For 12 crystals of three elements, the band gaps given here come from PBE0@PBE calculations run in GPAW 26.7.0. The geometries were relaxed with PBEsol prior to these calculations. The mean atomic mass needs no calculation of the crystal and is derived from the formula alone.

| crystal | structure | mean atomic mass (u) | band gap (eV) |
|---|---|---|---|
| SiCO4 | Cc | 17.35 | 9.6 |
| HfSiO4 | I-4m2 | 45.10 | 6.6 |
| AlBN2 | Cm | 16.45 | 6.3 |
| AlBN2 | Pmn2_1 | 16.45 | 6.2 |
| Na3Li5O4 | P-43m | 13.97 | 5.7 |
| MgGa2O4 | Imma | 32.54 | 5.2 |
| MgCdS2 | R3m | 50.21 | 3.6 |
| KTlO2 | R-3m | 68.87 | 2.8 |
| Al4As3P | Amm2 | 45.46 | 2.6 |
| LiGaS2 | P3m1 | 35.20 | 2.4 |
| CdGeN2 | R-3m | 53.26 | 1.9 |
| GaIn2N3 | Cm | 56.90 | 1.7 |

The band gap ranges from 1.7 eV for GaIn2N3 to 9.6 eV for SiCO4. A larger band gap generally goes with a lower mean atomic mass across these crystals. The tendency does not hold for SiCO4 and Na3Li5O4. With a larger band gap (9.6 eV against 5.7 eV), SiCO4 still has a higher mean atomic mass (17.35 u against 13.97 u).